## Calculated density of states near the Fermi level and work function of films that contain tungsten

Using GPAW at the PBEsol level, we calculated the density of states near the Fermi level and work function of 12 films that contain tungsten. The results are tabulated below. These calculations start from structures that had already been relaxed with PBE.

```
crystal,crystal structure,film,DOS within 0.2 eV of the Fermi level (states/eV per atom),work function (eV)
NbW2(001),I4/mmm,19.4 Å,1.03,4.2
WMo(001),–,"9 Å, Mo at the surface",0.83,4.8
CuW(110),P4/mmm,7.5 Å,0.77,4.5
TaWMo2(010),–,"9 Å, W at the surface",0.76,4.7
TaW2Mo(001),–,"9 Å, Ta at the surface",0.74,4.9
WMoSi2Ge2(100),–,"8 Å, Ge at the surface",0.68,4.5
WP(100),Pnma,5.8 Å,0.57,5.1
WSiGe(010),Cmcm,16.1 Å,0.51,4.4
Pd2W10Si15Ge3(010),–,"12 Å, Pd at the surface",0.48,4.8
Ta2WN3(11-20),–,"9 Å, W at the surface",0.47,4.8
TaW2Si2Ge(010),–,"8 Å, Ta at the surface",0.44,3.6
WMoSi4(100),C2/m,15.8 Å,0.32,4.5
```

No clear trend links the density of states near the Fermi level to the work function across this set. Of the crystals listed, NbW2(001) has the highest density of states near the Fermi level (1.03 states/eV per atom) and WMoSi4(100) the lowest (0.32 states/eV per atom).